# Computed effective electron mass and minimum direct gap of crystals of space group Fm-3m

The effective electron mass and minimum direct gap of 17 crystals of space group Fm-3m were calculated with PBEsol in GPAW 26.7.0 and are gathered in the table that follows. The mean atomic mass in the table is not a calculated result but follows directly from the chemical formula.

```
crystal     electron mass (mₑ)  minimum direct gap (eV)  mean atomic mass (u)
Cs2PtI6                  0.321                      0.4                   136
K2NbBiO6                 0.258                      0.6                    48
TaPb2BiO6                0.315                      0.7                    90
LaTaSn2O6                0.256                      1.2                    65
Cs2AgSbBr6               0.263                      1.8                    97
Li2AgSbBr6               0.262                      1.8                    72
LaAl2BiO6                0.245                      2.1                    50
Sr2ZrTiO6                0.574                      2.4                    41
K2NbSbO6                 0.349                      2.5                    39
Sr3WO6                   0.760                      2.8                    54
BaSrHf2O6                0.456                      3.6                    68
Tl2SnF6                  0.623                      4.3                    71
Rb2KInF6                 0.545                      5.5                    44
K2GeF6                   0.681                      6.1                    29
Rb2GeF6                  0.658                      6.1                    40
Cs2GeF6                  0.644                      6.2                    50
K2SiF6                   0.564                      7.5                    24
```

At 7.5 eV, the minimum direct gap of K2SiF6 is the largest listed, whereas that of Cs2PtI6, at 0.4 eV, is the smallest. On the whole, the effective electron mass follows the minimum direct gap. Where the minimum direct gap is larger, the effective electron mass is usually larger too. Not every pair follows it, however. For LaAl2BiO6 the minimum direct gap is 2.1 eV and for Cs2PtI6 it is 0.4 eV, so LaAl2BiO6 has the larger minimum direct gap, but its effective electron mass of 0.245 mₑ is smaller than the 0.321 mₑ found for Cs2PtI6. Taking only the 6 crystals that contain fluorine, the minimum direct gap averages 6.0 eV, whereas the others average 1.8 eV.